### Table of ionisation energy and minimum direct gap for films with (100) faces

Here are the ionisation energy and minimum direct gap of 8 films with (100) faces, as obtained from PBE0@PBE calculations with GPAW. Before these calculations, the structures had been relaxed with PBEsol.

| crystal | crystal structure | film | ionisation energy (eV) | minimum direct gap (eV) |
|---|---|---|---|---|
| HfO2(100) | I4_1/amd | 4.0 Å | 8.71 | 6.970 |
| LiGaS2(100) | Pna2_1 | 16.4 Å | 7.21 | 4.371 |
| ZrO2(100) | P4_2/nmc | 10.8 Å | 7.34 | 6.183 |
| SrCaO4(100) | I422 | 12.1 Å | 5.44 | 4.741 |
| BaSrZr2O6(100) | I-42m | 8.7 Å | 7.33 | 6.162 |
| AlBN2(100) | Pmn2_1 | 9.9 Å | 6.35 | 4.782 |
| Ga3SbAs2(100) | Imm2 | 4.1 Å | 5.80 | 2.882 |
| Zn3SeS2(100) | Imm2 | 7.7 Å | 7.10 | 4.196 |

The extremes of the minimum direct gap are HfO2(100) at 6.970 eV and Ga3SbAs2(100) at 2.882 eV. There is a tendency for the minimum direct gap to be larger where the ionisation energy is higher. The trend breaks for LiGaS2(100) and AlBN2(100). Although LiGaS2(100) has the higher ionisation energy of the two (7.21 eV and 6.35 eV), its minimum direct gap is smaller, at 4.371 eV against 4.782 eV. Compare LiGaS2(100) and ZrO2(100): almost equal in ionisation energy (7.21 eV vs. 7.34 eV), yet the minimum direct gap differs clearly (4.371 eV vs. 6.183 eV).